# The volume per atom, lattice parameter b, lattice parameter c and density of crystals of space group Aem2

We collect here the volume per atom, lattice parameter b, lattice parameter c and density of 11 crystals of space group Aem2. HSE06 calculations in VASP provide every value.

```
crystal	volume per atom (Å³)	b (Å)	c (Å)	density (g/cm³)
Mg2AlAgS4	22.05	7.88	11.355	2.9
ZnBeGeSnP4	20.00	7.66	10.917	4.0
ZnCu2GeS4	18.90	7.57	10.550	4.3
Zn2GaAgS4	20.84	7.66	11.230	4.3
MgGa2SiAs4	23.14	7.99	11.548	4.4
CdCu2GeS4	20.20	7.70	10.887	4.5
MgIn2SnAs4	27.97	8.58	12.167	5.0
MgAg2SnTe4	33.75	9.21	12.769	5.3
Zn2AlCuTe4	28.36	8.61	12.225	5.4
CdCu2SiTe4	28.37	8.62	12.162	5.7
Cu2HgSnTe4	30.34	8.81	12.484	6.5
```

Mg2AlAgS4 has the lowest density of the set and Cu2HgSnTe4 the highest, with 2.9 g/cm³ and 6.5 g/cm³. The table shows a tendency for the density to increase along with the lattice parameter b. Compare Mg2AlAgS4 with ZnCu2GeS4: the lattice parameter b of Mg2AlAgS4, 7.88 Å, exceeds that of ZnCu2GeS4, 7.57 Å, yet the density of Mg2AlAgS4, 2.9 g/cm³, is lower than the 4.3 g/cm³ of ZnCu2GeS4. Averaged over the 4 crystals that contain tellurium, the density comes to 5.7 g/cm³, compared with 4.2 g/cm³ for the rest.